Table of mean nearest-neighbour distance, formation energy and density, crystals that contain tantalum

Calculated values of mean nearest-neighbour distance, formation energy and density follow for 11 crystals that contain tantalum. Method: PET-MAD-S 1.6. Program: UPET 0.3.1.

| crystal | mean nearest-neighbour distance (Å) | formation energy (eV/atom) | density (g/cm³) |
|---|---|---|---|
| TaWN2 (Pmm2) | 2.20 | -0.759 | 15.63 |
| Hf2TiTaN4 (I-4m2) | 2.20 | -1.705 | 12.23 |
| Ta2SiC (R-3m) | 2.31 | -0.510 | 12.15 |
| TaMo4 (Fmmm) | 2.72 | -0.041 | 11.60 |
| Ta4Nb3C7 (R-3m) | 2.23 | -0.724 | 11.51 |
| TaNb2N3 (Immm) | 2.15 | -1.140 | 10.42 |
| TaNb2N3 (P-6m2) | 2.22 | -1.366 | 10.41 |
| Ta2V3Si (P6_3/mmc) | 2.59 | -0.370 | 10.24 |
| TaVSi2 (R-3m) | 2.47 | -0.052 | 7.70 |
| TiTaAl2 (P3m1) | 2.82 | -0.099 | 6.99 |
| Ti3Ta2Al11 (P4mm) | 2.76 | -0.383 | 5.28 |

Sorting by mean nearest-neighbour distance roughly sorts by formation energy too. A larger mean nearest-neighbour distance mostly means a higher formation energy. Compare Ti3Ta2Al11 and TaVSi2. Mean nearest-neighbour distance: 2.76 Å and 2.47 Å. Formation energy: -0.383 eV/atom and -0.052 eV/atom. So Ti3Ta2Al11 has the larger mean nearest-neighbour distance but the lower formation energy.